The table below gives the calculated lattice parameter a, band gap on the k-point mesh, maximum atomic spin moment and formation energy of 9 crystals of space group P31c, obtained with PBE+U in VASP 6.6.1. Zero stands for any gap under 0.1 eV.

```
crystal     a (Å)  gap on the k-point mesh (eV)  max. spin moment of an atom (μB)  formation energy (eV/atom)
NiBi3O6      7.82                           0.0                               1.8                      −1.294
Mn3Cu2BiO8   6.14                           0.0                               3.9                      −1.579
CsVCuO4      5.68                           0.0                               0.6                      −1.932
Na2Mn3SbO8   6.25                           1.4                               3.9                      −1.995
Li2Mn3SbO8   6.01                           1.1                               3.9                      −2.119
VAgPdF6      5.68                           0.8                               1.9                      −2.129
CsNiSiO4     5.49                           1.6                               2.1                      −2.143
Li2V3MnO8    5.92                           1.4                               4.6                      −2.438
Mg2V3O8      5.92                           1.8                               1.0                      −2.684
```

In most cases a crystal with a larger band gap on the k-point mesh has a lower formation energy. Not every pair fits. Na2Mn3SbO8 has a band gap on the k-point mesh of 1.4 eV and VAgPdF6 one of 0.8 eV, yet the formation energy of Na2Mn3SbO8 (−1.995 eV/atom) is higher than that of VAgPdF6 (−2.129 eV/atom). At the top end, NiBi3O6 reaches a formation energy of −1.294 eV/atom, and at the bottom end Mg2V3O8 has −2.684 eV/atom. Splitting the table, the 4 crystals that contain vanadium give a mean formation energy of −2.296 eV/atom, the remainder −1.826 eV/atom.